The band gap and effective electron mass shown here were obtained from LDA calculations in FLEUR for 11 crystals that contain tin. For the geometry, structures that had previously been relaxed with rev-vdW-DF2 were used.

\begin{tabular}{lrrr}
\hline
crystal & structure & band gap (eV) & electron mass (mₑ) \\
\hline
ZrSnCl6 & P-31m & 2.28 & 2.14 \\
SnPbCl4 & P2/m & 2.04 & 0.52 \\
SnPbBr4 & P2/m & 1.82 & 0.37 \\
SnPbI4 & P2/m & 1.77 & 0.30 \\
BaSnO2 & P4/nmm & 1.66 & 0.88 \\
CdSn3O4 & Cm & 0.83 & 0.38 \\
SnPbO2 & P4/nmm & 0.64 & 0.31 \\
PtSnS4 & C2/m & 0.61 & 0.40 \\
GeSnSeS & Pmc2\_1 & 0.43 & 0.30 \\
SrSnS3 & R3m & 0.30 & 0.25 \\
HgSnS2 & R3m & 0.30 & 0.22 \\
\hline
\end{tabular}

Of all the crystals in the table, ZrSnCl6 had the largest effective electron mass (2.14 mₑ), and HgSnS2 had the smallest effective electron mass (0.22 mₑ). I found that a larger effective electron mass usually went together with a larger band gap. The trend was broken by PtSnS4 and SnPbI4: although the effective electron mass of PtSnS4 (0.40 mₑ) was larger than that of SnPbI4 (0.30 mₑ), its band gap (0.61 eV) was smaller than that of SnPbI4 (1.77 eV). The series SnPbCl4 0.52 mₑ, SnPbBr4 0.37 mₑ, SnPbI4 0.30 mₑ replaced one element by the member below it in the same group, and each replacement lowered the effective electron mass. It was expected that the LDA band gaps would be smaller than measured values, as is usually the case.